Calculations with PBE in SIESTA supplied the densities of states near the Fermi level for the 19 crystals of space group R-3m that contain carbon listed here. Relaxation of the crystal structures preceded these calculations and was carried out with PBEsol. The mean atomic mass in the table is not a result of the calculations. It follows directly from the chemical formula.

| crystal | DOS within 0.2 eV of the Fermi level (states/eV per atom) | mean atomic mass (u) |
|---|---|---|
| ZrHfC2 | 0.14 | 73.43 |
| Zr4C3 | 0.43 | 57.28 |
| W4C3 | 0.51 | 110.20 |
| Y2C | 0.92 | 63.27 |
| Ta4C3 | 0.29 | 108.55 |
| Hf2Mo3C5 | 0.43 | 70.49 |
| TaMoC2 | 0.44 | 75.23 |
| Ta5CN4 | 0.37 | 97.28 |
| TiTaC2 | 0.29 | 63.21 |
| Ti2C | 0.61 | 35.91 |
| Nb4C3 | 0.39 | 58.24 |
| Nb4CN3 | 0.42 | 53.21 |
| HfTaC2 | 0.27 | 95.87 |
| Zr5C2N3 | 0.25 | 52.22 |
| Hf4TaC5 | 0.21 | 95.50 |
| Ti3WC4 | 0.26 | 46.94 |
| Nb2CN | 0.31 | 52.96 |
| Hf2CO | 0.26 | 96.25 |
| Ti4C3N | 0.20 | 30.19 |

Of all the entries, Y2C shows the highest density of states near the Fermi level and ZrHfC2 the lowest: 0.92 states/eV per atom against 0.14 states/eV per atom. The mean atomic mass does not appear to follow the density of states near the Fermi level in any recognisable way here.